**Results for crystals of two elements: mean nearest-neighbour distance and density**

This table gives the mean nearest-neighbour distance and density of 9 crystals of two elements as calculated with B1WC in VASP.

```
crystal	structure	mean nearest-neighbour distance (Å)	density (g/cm³)
InN	zinc blende	2.1464	7.025
SiC	P6_3mc	1.8774	3.258
ZnO	wurtzite	1.9641	5.776
SiC	P4_2/mnm	1.8532	3.125
GaSb	zinc blende	2.6306	5.673
ScN	zinc blende	2.0968	3.449
GeTe	R3m	2.8133	6.368
CdTe	wurtzite	2.8027	5.874
HgTe	zinc blende	2.8087	7.988
```

The mean nearest-neighbour distance and the density move mostly in the same direction: a larger mean nearest-neighbour distance usually goes with a higher density. The mean nearest-neighbour distance of CdTe is larger than that of InN, 2.8027 Å compared with 2.1464 Å, and still its density is lower: 5.874 g/cm³ for CdTe, 7.025 g/cm³ for InN. Close agreement in mean nearest-neighbour distance between CdTe and HgTe, at 2.8027 Å and 2.8087 Å, is not matched in density, which comes to 5.874 g/cm³ and 7.988 g/cm³ respectively. In the mean nearest-neighbour distance column, the top value is found for GeTe and the bottom value for SiC (P4_2/mnm), 2.8133 Å and 1.8532 Å respectively.